Calculated minimum optical phonon frequency, maximum zone-centre phonon frequency without LO shift and formation energy of crystals of three elements

For 7 crystals of three elements, we calculated the minimum optical phonon frequency, maximum zone-centre phonon frequency without LO shift and formation energy with LDA, using Quantum ESPRESSO, and gathered the results in the table.

```
crystal	min. optical phonon at Γ (cm⁻¹)	max. phonon at Γ, no LO shift (cm⁻¹)	formation energy (eV/atom)
SrZrO3 (Amm2)	-34.8	599	-3.6343
LiBrF (I4/mmm)	-233.3	492	-1.9191
HfNbN2 (P-3m1)	104.5	677	-1.8376
Hf5SiN8 (I-4)	-58.8	812	-1.7152
AlGa2N3 (P3m1)	123.8	764	-1.0867
ZnSiN2 (R3m)	167.9	1019	-0.8214
InBN2 (P3m1)	188.2	1156	-0.1631
```

Crystals with a higher maximum zone-centre phonon frequency without LO shift tend to have a higher formation energy as well, though not in every case. SrZrO3 and LiBrF go against this trend. SrZrO3 has the higher maximum zone-centre phonon frequency without LO shift (599 cm⁻¹ against 492 cm⁻¹), yet its formation energy is lower, at -3.6343 eV/atom against -1.9191 eV/atom. No crystal in the table exceeds the formation energy of InBN2, at -0.1631 eV/atom, and none falls below that of SrZrO3, at -3.6343 eV/atom. A quick word on reading the table: a negative number in the phonon frequency column stands for an imaginary frequency. That means the structure is not stable in the form shown here.